## Table of layer spacing and band gap for sheets that contain antimony

The table lists layer spacing and band gap for 17 sheets that contain antimony, calculated with PBE+D3(BJ) in VASP.

| crystal | form | layer spacing (Å) | band gap (eV) |
|---|---|---|---|
| BiSbSe2I2 | 2 layers | 10.456 | 1.397 |
| NbSbN2Cl2 | 2 layers | 9.552 | 0.000 |
| ScSbTe2S | 2 layers | 9.726 | 0.000 |
| AuSbS2 | 2 layers | 3.803 | 0.000 |
| In2BiSbTe6 | 2 layers | 9.917 | 0.000 |
| GaSbTeSe2 | parallel, Se over Se | 9.457 | 0.000 |
| SbP | 4 layers | 5.284 | 0.000 |
| In2Sb2Te3S3 | 2 layers | 9.492 | 0.209 |
| Sb4Te3Se2S | 3 layers | 9.701 | 0.000 |
| GaSbSe2S | parallel, Se over S | 9.881 | 0.495 |
| Ga2SbAs | 2 layers | 4.835 | 0.000 |
| BiSb3Te2Se4 | 2 layers | 9.627 | 0.489 |
| Bi2Sb2Se3S3 | 2 layers | 9.312 | 0.392 |
| SbAsI6 | 2 layers | 6.759 | 1.969 |
| Sb2Se3 | parallel, Se over a deeper Se | 9.406 | 0.266 |
| NaSbTeSe | 2 layers | 12.461 | 0.186 |
| VSbN2Cl2 | 2 layers | 9.197 | 0.000 |

Band gap and layer spacing are not clearly related here. Layer spacing averages 10.038 Å over the 8 crystals that contain selenium and 7.618 Å over the remaining ones.